**Lattice parameter c and formation energy for crystals of space group Pm that contain germanium: calculated values**

Here we have 13 crystals of space group Pm that contain germanium. Their lattice parameter c and formation energy were computed with revPBE, using SIESTA.

| crystal | c (Å) | formation energy (eV/atom) |
|---|---|---|
| Ni3PdGe4 | 6.02 | −0.252 |
| Ir4Si3Ge | 6.37 | −0.558 |
| Co3NiSi3Ge | 6.00 | −0.373 |
| Co2Pt2Si3Ge | 6.03 | −0.457 |
| Pt2Ir2Si3Ge | 6.17 | −0.591 |
| Ni3PdSi3Ge | 5.96 | −0.384 |
| PdIr3Si3Ge | 6.29 | −0.577 |
| Co3PdSi2Ge2 | 6.22 | −0.283 |
| PdPt3Si3Ge | 6.15 | −0.563 |
| Pd4Si3Ge | 6.36 | −0.461 |
| ZrV3Si2Ge2 | 7.06 | −0.297 |
| Co3PdSi3Ge | 6.12 | −0.371 |
| Pt4Si3Ge | 6.10 | −0.577 |

There is no obvious pattern linking the formation energy to the lattice parameter c in these results. Among the crystals that contain nickel, 3 in number, the mean lattice parameter c is 5.99 Å. For the other crystals it is 6.29 Å. At one end of the lattice parameter c range we find ZrV3Si2Ge2 with 7.06 Å, and at the other end Ni3PdSi3Ge with 5.96 Å. A word of caution: some of these crystals exist only on paper. Calculations of this kind don't show whether all of them can be made.